Here we look at 17 crystals of four elements. Their band gap and density were calculated in the unnamed code with r2SCAN, and the table below shows the results.

```
crystal      structure  band gap (eV)  density (g/cm³)
HfNbAlN3         P-3m1           0.00              9.1
GdBi2ClO4       P4/mmm           1.55              8.2
AlGa4InN6         Cmmm           0.64              7.1
Ti3TaSi2Ge2       Pmmm           0.00              7.0
Ba2ZrSnO6        Fm-3m           4.79              6.7
La2ScInO6         C2/m           4.74              6.5
Li2TaNbO6           R3           4.06              6.0
Ti3NbSi2Ge2       Pmmm           0.00              5.8
Sr2TiSnO6         I4/m           3.60              5.8
Ga2In2Sb3As        R3m           0.00              5.5
Ba2ZrTiSe6       Fm-3m           0.00              5.4
Th2Pb2IBr11         P1           3.47              5.1
HfSi3Ge2N8          Cc           3.54              5.1
Zn2Si2Sb3As         C2           0.78              5.0
ZnAg2SnS4        I-42m           0.67              4.8
Li6SiSn2F18         P3           6.61              3.7
Ca2Ti2S3O3        Fmm2           0.91              3.3
```

Of all the crystals here, HfNbAlN3 has the highest density (9.1 g/cm³), while Ca2Ti2S3O3 has the lowest (3.3 g/cm³). The band gap and the density do not appear to be related in any clear way for these crystals. The 3 crystals that contain nitrogen have a mean density of 7.1 g/cm³, while the others average 5.6 g/cm³.